**Calculated values: elastic constant C44 and maximum zone-centre phonon frequency without LO shift of crystals that contain scandium**

All values in the table were calculated with SevenNet-0 in SevenNet and give the elastic constant C44 and maximum zone-centre phonon frequency without LO shift of 18 crystals that contain scandium.

```
crystal     structure  C44 (GPa)  max. phonon at Γ, no LO shift (cm⁻¹)
ScAl4GaN6        P3m1      70.14                                   795
ScAl2InO6       P-3m1     111.58                                   763
ScPb2SbO6       Fm-3m      68.58                                   757
ScHf2C3         P-3m1     150.97                                   705
LuYSc2O6        P-6m2      76.04                                   699
ScAl3O6            R3     104.32                                   696
ScZn2Al3O8       R-3m      68.97                                   691
ScAlO3             R3      65.59                                   686
ScAlO3            R-3      97.78                                   673
YScAlN3          P3m1     106.07                                   669
YScAlInO6          R3      40.12                                   615
ScGaN2           P3m1      47.75                                   610
LaScO3           P3m1      42.14                                   589
Sc2RuBiO6          R3      45.58                                   546
ScInN2         P4/mmm      91.79                                   445
Sc4AgPb         P-6m2      10.07                                   217
ScInSe2           R3m      11.34                                   212
ScCd2Ru       Heusler      29.87                                   175
```

In general, the maximum zone-centre phonon frequency without LO shift is higher for crystals whose elastic constant C44 is higher. Compared with ScPb2SbO6, YScAlN3 has the higher elastic constant C44 (106.07 GPa against 68.58 GPa), yet its maximum zone-centre phonon frequency without LO shift is lower, at 669 cm⁻¹ against 757 cm⁻¹. Of all entries, ScAl4GaN6 has the highest maximum zone-centre phonon frequency without LO shift and ScCd2Ru the lowest maximum zone-centre phonon frequency without LO shift, with 795 cm⁻¹ and 175 cm⁻¹. Averaged over the 8 crystals that contain aluminium, the maximum zone-centre phonon frequency without LO shift is 698 cm⁻¹. The remaining crystals average 496 cm⁻¹.